I ran 11 crystals that contain tin through VASP at the optB88-vdW level. The table gives their minimum direct gaps. All crystal structures come from an earlier relaxation with r2SCAN. The mean atomic mass only depends on the formula. It isn't one of the calculated values.

<table>
<tr><th>crystal</th><th>minimum direct gap (eV)</th><th>mean atomic mass (u)</th></tr>
<tr><td>SnS (Pnma)</td><td>1.27</td><td>75.4</td></tr>
<tr><td>SiSn3O8 (C2/m)</td><td>1.51</td><td>42.7</td></tr>
<tr><td>SnSiO4 (P-6m2)</td><td>2.81</td><td>35.1</td></tr>
<tr><td>ZrHf2SnS8 (I-42m)</td><td>1.30</td><td>68.6</td></tr>
<tr><td>Al2Ga2SnO8 (C2/m)</td><td>3.09</td><td>33.9</td></tr>
<tr><td>Si3Ge2SnN8 (Cc)</td><td>2.85</td><td>32.9</td></tr>
<tr><td>BaHf2SnO6 (P4/mmm)</td><td>3.25</td><td>70.9</td></tr>
<tr><td>GeSn3O8 (C2/m)</td><td>1.11</td><td>46.4</td></tr>
<tr><td>K2SnCl6 (Fm-3m)</td><td>2.39</td><td>45.5</td></tr>
<tr><td>ZrHf2SnO8 (I-42m)</td><td>3.94</td><td>57.9</td></tr>
<tr><td>KLaSn2O6 (I-42m)</td><td>1.76</td><td>51.1</td></tr>
</table>

For minimum direct gap, ZrHf2SnO8 is at the top with 3.94 eV. GeSn3O8 is at the bottom with 1.11 eV. I looked for a relation between mean atomic mass and minimum direct gap. In this table there isn't a clear one. The mean atomic mass is almost equal for GeSn3O8 (46.4 u) and K2SnCl6 (45.5 u). The minimum direct gap is not. It is 1.11 eV for GeSn3O8 and 2.39 eV for K2SnCl6.

Calculations like these cannot show that every crystal here can be made. Some of them are only known on paper.